16 crystals of space group P-4m2 listed. Their minimum direct gap and formation energy were calculated with PBEsol, run in VASP.

| crystal | minimum direct gap (eV) | formation energy (eV/atom) |
|---|---|---|
| B2SbP | 0.634 | 0.101 |
| Si11Sn | 0.206 | 0.052 |
| HgPbSe2 | 0.577 | -0.218 |
| CsMgAgSe2 | 0.571 | -0.403 |
| AlGa7P8 | 1.431 | -0.423 |
| Al3GaAs2P2 | 1.385 | -0.452 |
| AlAgSe2 | 0.668 | -0.541 |
| RbTiCuN2 | 1.212 | -0.646 |
| Bi2SeCl2O | 1.340 | -0.673 |
| Mg3CdTe4 | 1.818 | -0.709 |
| Bi2SCl2O | 1.477 | -0.808 |
| ScBN2 | 0.513 | -0.832 |
| YCuS2 | 1.617 | -1.205 |
| ZrTi2SnO8 | 2.538 | -2.788 |
| Zr3TiO8 | 2.313 | -3.382 |
| ZrHf3O8 | 4.340 | -3.617 |

The minimum direct gap of ZrHf3O8 is the largest here, 4.340 eV. That of Si11Sn is the smallest, 0.206 eV. Crystals with a higher formation energy mostly have a smaller minimum direct gap. Not without exceptions. Compare AlGa7P8 and ScBN2. AlGa7P8 has the higher formation energy, -0.423 eV/atom against -0.832 eV/atom. But its minimum direct gap is larger, 1.431 eV against 0.513 eV. 3 crystals contain zirconium. Their mean minimum direct gap is 3.064 eV. The others average 1.035 eV.